## Computed substitution energy, change in volume per atom and distance to the site's neighbours across sulfur-doped crystals that contain arsenic

For 7 sulfur-doped crystals that contain arsenic we calculated the substitution energy, change in volume per atom and distance to the site's neighbours with MACE-MPA-0 in MACE, and the results are in the table below.

\begin{tabular}{lrrrrr}
\hline
crystal & crystal structure & defect & substitution energy (eV) & change in volume (\%) & mean distance to neighbours (Å) \\
\hline
BAs & wurtzite & S-doped, −2\% biaxial strain in the (0001) plane, cell of 36 atoms & 0.07 & -0.197 & 2.06 \\
GaAs & I-4m2 & S-doped, −3\% biaxial strain in the (001) plane, cell of 32 atoms & -0.25 & -0.462 & 2.47 \\
Ga7Sb3As4 & R3 & S-doped, cell of 28 atoms & -0.10 & -0.311 & 2.52 \\
AlGaIn4As2P4 & C222 & S-doped, cell of 24 atoms & -0.48 & -1.148 & 2.65 \\
GaIn3As4 & Amm2 & S-doped, cell of 32 atoms & -0.32 & -0.625 & 2.67 \\
In2AsP & C222 & S-doped, +1\% biaxial strain in the (110) plane, cell of 32 atoms & -0.24 & -0.557 & 2.68 \\
In7Sb2As5 & C2/m & S-doped, cell of 28 atoms & -1.15 & -1.628 & 2.87 \\
\hline
\end{tabular}

There is a rough trend that the change in volume per atom is larger where the substitution energy is higher. S-doped In2AsP and S-doped GaAs do not follow this. The substitution energy of S-doped In2AsP is higher (−0.24 eV versus −0.25 eV), but its change in volume per atom of −0.557 % is smaller than the −0.462 % of S-doped GaAs. Averaged over the 4 crystals that contain indium, the change in volume per atom is −0.989 %. For the rest it is −0.323 %.

Defects are treated as neutral throughout, and their energies are for atoms exchanged with the pure elements.